The table lists formation energy and lattice parameter c for 8 crystals of space group P4/mmm that contain oxygen, calculated with MS2 in VASP 6.6.1.

```json
[
  {"crystal": "BaSrHf2O6", "formation energy (eV/atom)": -3.56, "c (Å)": 8.255},
  {"crystal": "SrCaHf2O6", "formation energy (eV/atom)": -3.47, "c (Å)": 8.167},
  {"crystal": "SrHf2PbO6", "formation energy (eV/atom)": -3.10, "c (Å)": 8.213},
  {"crystal": "SrHf2SnO6", "formation energy (eV/atom)": -3.04, "c (Å)": 8.199},
  {"crystal": "BaCaSn2O6", "formation energy (eV/atom)": -2.40, "c (Å)": 8.146},
  {"crystal": "SrCaSn2O6", "formation energy (eV/atom)": -2.38, "c (Å)": 8.090},
  {"crystal": "BaSn2PbO6", "formation energy (eV/atom)": -2.02, "c (Å)": 8.186},
  {"crystal": "CaSn2PbO6", "formation energy (eV/atom)": -1.95, "c (Å)": 8.088}
]
```

Of all entries, CaSn2PbO6 has the highest formation energy, -1.95 eV/atom, and BaSrHf2O6 the lowest, -3.56 eV/atom. A higher formation energy is mostly accompanied by a smaller lattice parameter c. Compare SrHf2SnO6 (formation energy -3.04 eV/atom, lattice parameter c 8.199 Å) with SrCaHf2O6 (formation energy -3.47 eV/atom, lattice parameter c 8.167 Å). Here the crystal with the higher formation energy has the larger lattice parameter c.